### Table of calculated maximum atomic spin moment and maximum gap near the Fermi level for point defects in crystals that contain zirconium

The following table contains 7 point defects in crystals that contain zirconium. For each, the maximum atomic spin moment and maximum gap near the Fermi level were computed with revPBE in SIESTA. The crystal structures used in these calculations had previously been relaxed with PBEsol.

| crystal | crystal structure | defect | max. spin moment of an atom (μB) | max. gap near the Fermi level (eV) |
|---|---|---|---|---|
| BaZrO3 | I4/mcm | 8.33% N | 0.7 | 1.89 |
| ZrHfO4 | P-4m2 | Hf vacancy, cell of 23 atoms | 0.7 | 2.97 |
| ZrHfSiGeO8 | I-4 | Hf vacancy, cell of 47 atoms | 0.5 | 4.00 |
| ZrHf2TiO8 | Pm | Nb-doped, cell of 24 atoms | 0.4 | 3.07 |
| ZrTiO4 | I-4m2 | In-doped, cell of 30 atoms | 0.2 | 2.73 |
| ZrHf3O8 | Pmm2 | In-doped, cell of 24 atoms | 0.1 | 4.06 |
| Zr3HfO8 | Amm2 | La-doped, cell of 24 atoms | 0.1 | 4.04 |

Of the crystals in the table, In-doped ZrHf3O8 has the largest maximum gap near the Fermi level at 4.06 eV, and BaZrO3 with 8.33% N the smallest at 1.89 eV. Across the table, the maximum atomic spin moment tends to decrease as the maximum gap near the Fermi level increases, though not in every case. Not every pair follows the trend, however. The Hf vacancy in ZrHfSiGeO8 has a larger maximum gap near the Fermi level than In-doped ZrTiO4, with 4.00 eV compared with 2.73 eV, but its maximum atomic spin moment of 0.5 μB is larger than the 0.2 μB of In-doped ZrTiO4. For the Hf vacancy in ZrHfSiGeO8 and In-doped ZrHf3O8, the maximum gap near the Fermi level values of 4.00 eV and 4.06 eV are nearly equal, whereas the maximum atomic spin moment values of 0.5 μB and 0.1 μB are not.